Calculated values of surface energy and minimum direct gap across films that contain lead

For 11 films that contain lead, we calculated the surface energy and minimum direct gap with PBE, using Quantum ESPRESSO, and the results are collected in the table below.

```
crystal,crystal structure,film,surface energy (J/m²),minimum direct gap (eV)
Pb3TeSeS(010),Imm2,6.3 Å,0.09,1.3
SnPb2SeS2(11-20),P3m1,4.3 Å,0.14,1.6
Sn4PbTe2S3(11-20),R3m,8.6 Å,0.15,1.0
Pb5SeS4(100),Immm,4.3 Å,0.17,1.8
PbSbBrO2(100),I4mm,3.9 Å,0.23,2.6
Cd4PbSe5(100),Imm2,6.6 Å,0.24,1.3
PbSO3(010),P2_1/m,10.8 Å,0.26,3.1
Pb5Te4Se(100),C2/m,13.2 Å,0.30,0.9
Pb2ClOF(110),Cmme,8.0 Å,0.35,2.5
Pb4TeS3(100),C2/m,21.3 Å,0.35,0.8
HfAl2PbO6(11-20),P-3m1,7.0 Å,0.41,1.8
```

The minimum direct gap does not follow the surface energy in any evident way across this set. For the 4 crystals that contain oxygen, the mean minimum direct gap comes to 2.5 eV, against 1.2 eV for all others.